**Minimum direct gap and density: results for crystals of space group I-4 that contain oxygen**

The table below lists minimum direct gap and density for 7 crystals of space group I-4 that contain oxygen, calculated with PBEsol in VASP 6.6.1.

\begin{tabular}{lrr}
\hline
crystal & minimum direct gap (eV) & density (g/cm³) \\
\hline
ScPO4 & 5.3 & 1.8 \\
Hf2TaAlO8 & 3.7 & 9.3 \\
ZrHfGeSnO8 & 3.5 & 7.5 \\
LiLaMo2O8 & 3.5 & 4.9 \\
Zr2TiSiO8 & 3.4 & 5.2 \\
ScNbGe2O8 & 3.0 & 5.7 \\
SrCaHfTiO6 & 2.9 & 6.1 \\
\hline
\end{tabular}

The data show no consistent pattern between density and minimum direct gap. ScPO4 has the largest minimum direct gap, 5.3 eV, and SrCaHfTiO6 the smallest, 2.9 eV. Calculations like these say nothing about whether every crystal here can be made, and some are known only on paper.